**Computed band gap and ionisation energy of films with (010) faces**

Calculations with PBEsol in the unnamed code give the band gap and ionisation energy of 10 films with (010) faces. The table collects the results.

```
crystal         crystal structure    film  band gap (eV)  ionisation energy (eV)
HfO2(010)                    Pnma   8.2 Å            3.8                   7.059
K4HfCS6(010)                 Imm2   5.7 Å            1.9                   4.065
Al2GaAsP2(010)               Imm2   3.9 Å            1.9                   5.634
SrCaZn4P4(010)               C2/m   4.0 Å            1.6                   4.361
MgZnCdO3(010)                  Cm   6.6 Å            1.4                   5.720
RbTlTe(010)                  Pnma  10.2 Å            1.3                   3.802
AlGaInP3(010)                Imm2   9.9 Å            0.9                   5.335
ZrGeO4(010)                  Cmmm  10.0 Å            0.7                   6.961
ScInN2(010)                  C2/m   6.5 Å            0.3                   4.399
Ag2Te(010)                 P2_1/c   4.4 Å            0.3                   4.245
```

At the top of the range lies HfO2(010), with an ionisation energy of 7.059 eV. At the bottom lies RbTlTe(010), with 3.802 eV. In this table, the band gap and the ionisation energy show no clear relation. Of the crystals listed, 3 contain oxygen. Their mean ionisation energy is 6.580 eV. The mean for the remainder is 4.549 eV.